Density, Poisson's ratio and formation energy of crystals of space group Cm that contain oxygen: Calculated Values

The density, Poisson's ratio and formation energy of 9 crystals of space group Cm that contain oxygen were computed in SevenNet 0.13.0 at the SevenNet-l3i5 level and are listed here. The mean atomic mass is not a calculated result but follows from the formula.

| crystal | density (g/cm³) | Poisson's ratio | formation energy (eV/atom) | mean atomic mass (u) |
|---|---|---|---|---|
| La4Se3SO4 | 5.9 | 0.3150 | -2.6339 | 74.05 |
| MgZn3Cd2O6 | 5.4 | 0.3791 | -1.4559 | 45.10 |
| In2SiSnO7 | 5.3 | 0.3204 | -1.8619 | 44.40 |
| Mg2TiSn3O10 | 4.9 | 0.3140 | -2.1431 | 38.29 |
| ScAlGaInO6 | 4.8 | 0.3034 | -2.4831 | 35.25 |
| InPN2O | 4.6 | 0.3349 | -0.5137 | 37.96 |
| MgZnO2 | 4.1 | 0.3439 | -2.0366 | 30.42 |
| Mg4ZnCdO6 | 4.0 | 0.3408 | -2.1551 | 30.92 |
| ScAl3O6 | 3.5 | 0.2904 | -3.1052 | 22.19 |

- Of all entries, MgZn3Cd2O6 reaches the highest Poisson's ratio (0.3791) and ScAl3O6 the lowest (0.2904).
- Where the formation energy is higher, the Poisson's ratio is usually higher too.
- In2SiSnO7 and Mg4ZnCdO6 run against this tendency: In2SiSnO7 has the higher formation energy (-1.8619 eV/atom against -2.1551 eV/atom), yet its Poisson's ratio is lower, 0.3204 against 0.3408.
- Another case runs against the trend. InPN2O has a higher formation energy than MgZnO2, -0.5137 eV/atom against -2.0366 eV/atom, but its Poisson's ratio of 0.3349 is lower than the 0.3439 of MgZnO2.